In this section I turn to 16 films with (100) faces. Their surface energy and mean nearest-neighbour distance, as listed below, come from calculations with rigid-ion Morse that I carried out in LAMMPS 22 Jul 2025.

| crystal | crystal structure | film | surface energy (J/m²) | mean nearest-neighbour distance (Å) |
|---|---|---|---|---|
| ZrO2(100) | P2_1/c | 5.1 Å | 2.597 | 2.071 |
| Mg3Zn2O5(100) | C2/m | 12.8 Å | 2.775 | 2.010 |
| ZnSnO3(100) | C2/m | 12.6 Å | 1.028 | 1.961 |
| MgO(100) | P4_2/mnm | 11.1 Å | 0.932 | 1.934 |
| ZnO(100) | P4_2/mnm | 8.3 Å | 0.953 | 1.909 |
| TiSnO4(100) | I-4m2 | 3.9 Å | 1.590 | 1.891 |
| MgGeO3(100) | Pnma | 10.3 Å | 1.874 | 1.870 |
| GeSnO4(100) | Pmn2_1 | 7.7 Å | 2.357 | 1.855 |
| TiO2(100) | C2/m | 17.6 Å | 1.309 | 1.828 |
| ScAlO3(100) | C2/m | 6.2 Å | 0.988 | 1.816 |
| ZrSiO4(100) | I-4m2 | 9.3 Å | 1.719 | 1.808 |
| GeO2(100) | P4_2/mnm | 6.6 Å | 2.096 | 1.799 |
| CaLi2SiO4(100) | I-42m | 10.1 Å | 1.235 | 1.784 |
| Al2O3(100) | C2/m | 5.7 Å | 1.699 | 1.749 |
| MgSiO3(100) | C2/m | 6.3 Å | 0.865 | 1.708 |
| SiGeO4(100) | P-42_1m | 8.7 Å | 1.864 | 1.694 |

For these crystals, surface energy and mean nearest-neighbour distance seem to vary independently of one another. The mean nearest-neighbour distance ranges from 1.694 Å for SiGeO4(100) to 2.071 Å for ZrO2(100).